The table holds the band gap, ionisation energy and electron affinity of 11 sheets that contain selenium. All values are my own calculations with PBE, run in GPAW 26.7.0 with local orbitals. The geometries come from an earlier relaxation with PBEsol.

<table>
<tr><th>crystal</th><th>band gap (eV)</th><th>ionisation energy (eV)</th><th>electron affinity (eV)</th></tr>
<tr><td>BiSbTeSe2</td><td>0.91</td><td>5.348</td><td>4.438</td></tr>
<tr><td>Zr2Hf2Se3S5</td><td>0.58</td><td>5.844</td><td>5.262</td></tr>
<tr><td>ZrHf2Se6</td><td>0.33</td><td>5.377</td><td>5.043</td></tr>
<tr><td>Sc2Te2Se</td><td>0.15</td><td>5.079</td><td>4.933</td></tr>
<tr><td>ZrHf2Se4S2</td><td>0.45</td><td>5.557</td><td>5.103</td></tr>
<tr><td>ZrSeS</td><td>0.51</td><td>5.682</td><td>5.173</td></tr>
<tr><td>BiSb3Te4Se2</td><td>0.76</td><td>4.843</td><td>4.080</td></tr>
<tr><td>BiSb3Te2Se4</td><td>0.89</td><td>5.315</td><td>4.427</td></tr>
<tr><td>Bi2Te2Se</td><td>0.96</td><td>5.200</td><td>4.239</td></tr>
<tr><td>HgSbSeS2</td><td>1.04</td><td>5.695</td><td>4.652</td></tr>
<tr><td>HgBiSeS2</td><td>0.79</td><td>4.971</td><td>4.182</td></tr>
</table>

There is a tendency for the ionisation energy to be higher in crystals whose electron affinity is larger, but it does not hold for every pair. Compare ZrHf2Se6 with HgSbSeS2: the first has the larger electron affinity (5.043 eV against 4.652 eV) and still the lower ionisation energy (5.377 eV against 5.695 eV). Averaged over the 4 crystals that contain zirconium, the ionisation energy is 5.615 eV. For the rest it is 5.207 eV.